For 8 crystals of space group Cc that contain arsenic, the volume per atom and lattice parameter c were calculated with GPAW at the PBE level and are given in the table.

```json
[
  {"crystal": "GaIn2As3", "volume per atom (Å³)": 27.49, "c (Å)": 7.38},
  {"crystal": "AlGa2As3", "volume per atom (Å³)": 23.84, "c (Å)": 7.05},
  {"crystal": "Ga3AsP2", "volume per atom (Å³)": 22.15, "c (Å)": 6.88},
  {"crystal": "Nb4AsP3", "volume per atom (Å³)": 16.39, "c (Å)": 6.23},
  {"crystal": "ZnSnAsP", "volume per atom (Å³)": 24.65, "c (Å)": 7.13},
  {"crystal": "AgHgAsS3", "volume per atom (Å³)": 23.63, "c (Å)": 7.90},
  {"crystal": "NaHgAsS3", "volume per atom (Å³)": 24.86, "c (Å)": 7.94},
  {"crystal": "GaCuAsCl", "volume per atom (Å³)": 24.36, "c (Å)": 7.04}
]
```

NaHgAsS3 has the largest lattice parameter c (7.94 Å) and Nb4AsP3 the smallest (6.23 Å). For most crystals in the table, a larger lattice parameter c corresponds to a larger volume per atom. AgHgAsS3 has a larger lattice parameter c than ZnSnAsP (7.90 Å against 7.13 Å), but its volume per atom is smaller (23.63 Å³ against 24.65 Å³). For the 3 crystals that contain phosphorus, the mean lattice parameter c is 6.75 Å. The rest have a mean of 7.46 Å. The calculations say nothing about whether all of these crystals can be made, and some of them exist only on paper.